This step of the workflow collects the outward shift of the neighbours, maximum shift of a host atom, maximum atomic spin moment and gap between filled and empty levels of 6 fluorine vacancies, each calculated with PBE using Quantum ESPRESSO 7.5.

```
crystal  crystal structure                                                              defect  mean outward shift of neighbours (Å)  max. shift of a host atom (Å)  max. spin moment of an atom (μB)  gap between filled and empty levels (eV)
CaF2                I4/mmm  F vacancy, +1% biaxial strain in the (001) plane, cell of 23 atoms                                   0.0                           0.03                              0.03                                       0.6
CsF              rock salt                                         F vacancy, cell of 31 atoms                                   0.1                           0.10                              0.02                                       0.1
MgF2              P4_2/mnm                                         F vacancy, cell of 23 atoms                                   0.0                           0.02                              0.02                                       0.5
CrF3                  R-3c                                         F vacancy, cell of 31 atoms                                   0.0                           0.08                              2.66                                       0.0
KAuF4               I4/mcm                                         F vacancy, cell of 23 atoms                                   0.1                           0.29                              0.37                                       0.8
AlF3             ReO3 type                                         F vacancy, cell of 31 atoms                                   0.0                           0.03                              0.04                                       1.1
```

The two ends of the maximum shift of a host atom column are the F vacancy in KAuF4, whose value of 0.29 Å is the largest, and the F vacancy in MgF2, whose value of 0.02 Å is the smallest. Across most of the table, the crystals with a larger maximum shift of a host atom are also the ones with a larger outward shift of the neighbours.